### Calculated ionisation energy, mean nearest-neighbour distance, electron affinity and band gap for films with (11-20) faces that contain oxygen

The table lists the ionisation energy, mean nearest-neighbour distance, electron affinity and band gap of 13 films with (11-20) faces that contain oxygen. I calculated all values with PBE in Quantum ESPRESSO.

```json
[
  {"crystal": "La2SO2(11-20)", "crystal structure": "P-3m1", "film": "10.2 Å", "ionisation energy (eV)": 4.16, "mean nearest-neighbour distance (Å)": 2.46, "electron affinity (eV)": 1.714, "band gap (eV)": 2.442},
  {"crystal": "RbLaO2(11-20)", "crystal structure": "R-3m", "film": "7.5 Å", "ionisation energy (eV)": 3.22, "mean nearest-neighbour distance (Å)": 2.41, "electron affinity (eV)": 1.183, "band gap (eV)": 2.039},
  {"crystal": "LaYO3(11-20)", "crystal structure": "P3m1", "film": "3.8 Å", "ionisation energy (eV)": 4.46, "mean nearest-neighbour distance (Å)": 2.18, "electron affinity (eV)": 1.553, "band gap (eV)": 2.908},
  {"crystal": "LaCuSO(11-20)", "crystal structure": "P-6m2", "film": "6.0 Å", "ionisation energy (eV)": 3.63, "mean nearest-neighbour distance (Å)": 2.17, "electron affinity (eV)": 1.922, "band gap (eV)": 1.710},
  {"crystal": "LaLuO3(11-20)", "crystal structure": "P3m1", "film": "7.5 Å", "ionisation energy (eV)": 4.18, "mean nearest-neighbour distance (Å)": 2.17, "electron affinity (eV)": 1.359, "band gap (eV)": 2.822},
  {"crystal": "SnPbO2(11-20)", "crystal structure": "R3m", "film": "7.6 Å", "ionisation energy (eV)": 4.62, "mean nearest-neighbour distance (Å)": 2.13, "electron affinity (eV)": 3.221, "band gap (eV)": 1.399},
  {"crystal": "NaYO2(11-20)", "crystal structure": "R-3m", "film": "3.4 Å", "ionisation energy (eV)": 4.32, "mean nearest-neighbour distance (Å)": 2.12, "electron affinity (eV)": 1.717, "band gap (eV)": 2.604},
  {"crystal": "MgZnCdO3(11-20)", "crystal structure": "P3m1", "film": "9.4 Å", "ionisation energy (eV)": 5.11, "mean nearest-neighbour distance (Å)": 2.04, "electron affinity (eV)": 4.295, "band gap (eV)": 0.811},
  {"crystal": "ZnSnO3(11-20)", "crystal structure": "R3c", "film": "8.0 Å", "ionisation energy (eV)": 6.93, "mean nearest-neighbour distance (Å)": 1.99, "electron affinity (eV)": 6.005, "band gap (eV)": 0.923},
  {"crystal": "YAlO3(11-20)", "crystal structure": "–", "film": "11 Å, O at the surface", "ionisation energy (eV)": 6.46, "mean nearest-neighbour distance (Å)": 1.95, "electron affinity (eV)": 2.462, "band gap (eV)": 3.997},
  {"crystal": "PbSbAsO6(11-20)", "crystal structure": "P312", "film": "7.8 Å", "ionisation energy (eV)": 7.20, "mean nearest-neighbour distance (Å)": 1.92, "electron affinity (eV)": 4.750, "band gap (eV)": 2.451},
  {"crystal": "Li2TaNbO6(11-20)", "crystal structure": "R-3", "film": "7.8 Å", "ionisation energy (eV)": 6.92, "mean nearest-neighbour distance (Å)": 1.90, "electron affinity (eV)": 4.163, "band gap (eV)": 2.759},
  {"crystal": "AlGaO3(11-20)", "crystal structure": "R3c", "film": "7.4 Å", "ionisation energy (eV)": 7.04, "mean nearest-neighbour distance (Å)": 1.86, "electron affinity (eV)": 4.857, "band gap (eV)": 2.188}
]
```

The largest mean nearest-neighbour distance in the table belongs to La2SO2(11-20) (2.46 Å), the smallest to AlGaO3(11-20) (1.86 Å). The ionisation energy and the mean nearest-neighbour distance tend to move in opposite directions in this set. LaYO3(11-20) does not follow this: its ionisation energy is higher than that of LaCuSO(11-20) (4.46 eV against 3.63 eV), yet its mean nearest-neighbour distance is larger (2.18 Å against 2.17 Å).